# Elastic constant C11, elastic constant C13 and formation energy of crystals of four elements

For 14 crystals of four elements, we calculated the elastic constant C11, elastic constant C13 and formation energy. The calculations used PET-OMat-S and were carried out in UPET.

```
crystal	structure	C11 (GPa)	C13 (GPa)	formation energy (eV/atom)
Mg2Cd2HgS5	P3m1	78	38	-0.8488
Sc2Ni2SnTe	R3m	166	49	-0.7980
Mn2InNi4Sb	R-3m	212	81	-0.1309
Ga4InSb3As2	R3m	90	22	-0.1838
BaTiAl4Au4	P4mm	107	67	-0.4168
LaZn2SnAs	P4/nmm	72	46	-0.4759
Mn3ZnAl5Cu3	P4mm	225	108	-0.2350
MnCrCd2Pt2	R3m	129	103	0.1219
La2Ga5In5Co	I-4m2	79	23	-0.2788
ZrTiTa2Co8	P3m1	323	109	-0.2634
TaRuCN	P-6	227	224	0.1025
TiNiPd2Ge2	P-6m2	145	75	-0.3530
SrAlGaS4	P4/nbm	54	15	-1.3127
Mg2Cd2HgTe5	P3m1	52	21	-0.5661
```

There is a clear tendency here. The elastic constant C13 is usually higher when the formation energy is higher. Compare Ga4InSb3As2 with BaTiAl4Au4. The formation energy is -0.1838 eV/atom for Ga4InSb3As2 and -0.4168 eV/atom for BaTiAl4Au4. The elastic constant C13 is 22 GPa for Ga4InSb3As2 and 67 GPa for BaTiAl4Au4. So Ga4InSb3As2 has the higher formation energy but the lower elastic constant C13. At the top of the formation energy scale sits MnCrCd2Pt2, with 0.1219 eV/atom. At the bottom sits SrAlGaS4, with -1.3127 eV/atom.